Table of ionisation energy, electron affinity and band gap for sheets that contain sulfur

I calculated the ionisation energy, electron affinity and band gap of 13 sheets that contain sulfur with WC, using Quantum ESPRESSO 7.5, and the table lists the results. The structures used here had been relaxed beforehand with PBE, not with the method of the calculations themselves.

```
crystal   ionisation energy (eV)  electron affinity (eV)  band gap (eV)
PbS                        4.223                     2.9           1.34
PtS2                       6.349                     4.6           1.73
Pb2SO                      4.179                     2.9           1.32
As4SeS5                    5.918                     3.8           2.14
GeS                        5.134                     3.5           1.66
Sc4Se3S3                   6.504                     5.0           1.49
TiSn2S6                    6.441                     5.9           0.53
As2S3                      5.996                     3.8           2.24
MoS2                       5.956                     4.3           1.67
As2Se2S                    5.621                     3.8           1.85
VReS4                      5.664                     4.5           1.14
PtSn2S6                    6.351                     4.9           1.44
BiSbS3                     6.015                     5.3           0.73
```

A larger electron affinity mostly goes with a higher ionisation energy in this table. Compare VReS4 and As2S3. Although the electron affinity of VReS4 (4.5 eV) is larger than that of As2S3 (3.8 eV), the ionisation energy of VReS4 (5.664 eV) is lower than that of As2S3 (5.996 eV).